Calculated values only: band gap and lattice parameter a of 6 crystals of space group P4/mmm, obtained with SIESTA at the PBE+D3(BJ) level. The column for mean atomic mass is taken from the formula of each crystal.

<table>
<tr><th>crystal</th><th>mean atomic mass (u)</th><th>band gap (eV)</th><th>a (Å)</th></tr>
<tr><td>Ba3ZnP2S</td><td>81.63</td><td>0.4</td><td>4.59</td></tr>
<tr><td>Ba2InSbO6</td><td>60.72</td><td>0.0</td><td>4.20</td></tr>
<tr><td>Sr2InSbO6</td><td>50.78</td><td>0.0</td><td>4.13</td></tr>
<tr><td>MgZnO2</td><td>30.42</td><td>1.7</td><td>3.02</td></tr>
<tr><td>CaF2</td><td>26.02</td><td>5.0</td><td>3.69</td></tr>
<tr><td>Li6IClO2</td><td>23.60</td><td>4.4</td><td>3.97</td></tr>
</table>

- At 4.59 Å, the lattice parameter a of Ba3ZnP2S is the largest in the set, while MgZnO2 sits at the bottom with 3.02 Å.
- In general, mean atomic mass and lattice parameter a go up together here, with a few departures.
- MgZnO2 and Li6IClO2 go against this: MgZnO2 has the higher mean atomic mass (30.42 u against 23.60 u), yet its lattice parameter a is smaller, 3.02 Å against 3.97 Å.